The table below gives the minimum direct gaps of 9 crystals of three elements, calculated with HSE06@PBE in GPAW. For the structures themselves, I relied on an earlier relaxation with PBEsol. Unlike the other columns, the mean atomic mass is taken from the formula rather than from the calculations.

```
crystal,structure,minimum direct gap (eV),mean atomic mass (u)
Cd10Se9S,Cm,1.42,93.3
Ag2BrCl,R-3m,2.05,82.8
Cs3Sb2Cl9,P321,2.97,68.7
TaNbO5,Pmm2,4.55,50.6
ZnGeP2,I-42d,2.03,50.0
ZrNF,half-Heusler,5.47,41.4
MgZnO2,P4mm,4.61,30.4
LiPF6,R-3,10.44,19.0
LiMgN,Pnma,3.51,15.1
```

In the table, LiPF6 has the largest minimum direct gap and Cd10Se9S the smallest minimum direct gap, with values of 10.44 eV and 1.42 eV respectively. Crystals with a higher mean atomic mass tend, on the whole, to have a smaller minimum direct gap.

For ZrNF and LiMgN the tendency is reversed. The mean atomic mass is 41.4 u for ZrNF and 15.1 u for LiMgN, while the minimum direct gap is 5.47 eV and 3.51 eV, so that the minimum direct gap of ZrNF is larger despite its higher mean atomic mass. Likewise, Cs3Sb2Cl9 has a higher mean atomic mass than ZnGeP2, at 68.7 u against 50.0 u, but a larger minimum direct gap, at 2.97 eV against 2.03 eV.